**A look at crystals of space group Pnma that contain tellurium through their lattice parameter b, volume per atom and band gap**

The table below lists the lattice parameter b, volume per atom and band gap of 6 crystals of space group Pnma that contain tellurium, all calculated with r2SCAN in VASP.

| crystal | b (Å) | volume per atom (Å³) | band gap (eV) |
|---|---|---|---|
| KNaTe | 5.15 | 33.891 | 2.660 |
| TlAgTe | 4.91 | 28.489 | 0.887 |
| Ba2CdTe3 | 4.79 | 38.314 | 1.858 |
| LaAsTe | 4.20 | 28.875 | 0.226 |
| CuAsTe | 4.20 | 24.738 | 0.000 |
| ZrTe | 3.81 | 24.784 | 0.000 |

The lattice parameter b and the band gap are broadly linked, in that crystals with a larger lattice parameter b mostly show a larger band gap. Compare TlAgTe and Ba2CdTe3: the lattice parameter b is larger for TlAgTe (4.91 Å, against 4.79 Å), while the band gap is smaller (0.887 eV, against 1.858 eV).